### Crystals that contain zirconium: elastic constant C11, volume per atom, elastic constant C13 and density

Below are the elastic constant C11, volume per atom, elastic constant C13 and density of 14 crystals that contain zirconium. All values were calculated with PET-MAD-S 1.6 using UPET.

```
crystal     structure  C11 (GPa)  volume per atom (Å³)  C13 (GPa)  density (g/cm³)
KZrPBr2         P-6m2      62.32                  31.4       15.6            3.395
K2ZrWSe6       P4/mmm     127.69                  26.9       27.5            5.112
Zr2Zn          I4/mmm     123.10                  20.4       87.7            6.735
ZrVRu           P-62m     217.17                  16.8      129.9            7.992
Zr6AlSiC4       P-6m2     290.31                  15.7       89.0            5.751
Zr2TaSi3C6       P3m1     333.95                  12.9       93.8            5.554
Zr5SiN8          R-3m     386.13                  12.7      124.1            5.572
Zr5CN4           R-3m     395.82                  12.4      136.4            7.047
ZrHfAl4C5         R3m     375.82                  11.9       64.9            5.541
ZrHf3N4          R-3m     386.53                  11.8      161.7           12.044
ZrMoCN          P-3m1     415.13                  11.8      190.0            7.531
ZrTaN2          P-6m2     485.14                  11.2       94.0           11.129
ZrW2C3          P-3m1     472.67                  11.1      203.0           12.302
ZrHfTi2N4        R-3m     403.25                  10.7      158.9            8.151
```

In most cases, the crystals whose volume per atom is larger have a lower elastic constant C11. Not every pair follows this. For ZrTaN2, the volume per atom is larger than for ZrHfTi2N4 (11.2 Å³ against 10.7 Å³), but the elastic constant C11 is higher (485.14 GPa against 403.25 GPa). Of the crystals in the table, 6 contain nitrogen. Their mean elastic constant C11 is 412.00 GPa, while the remaining ones average 250.38 GPa.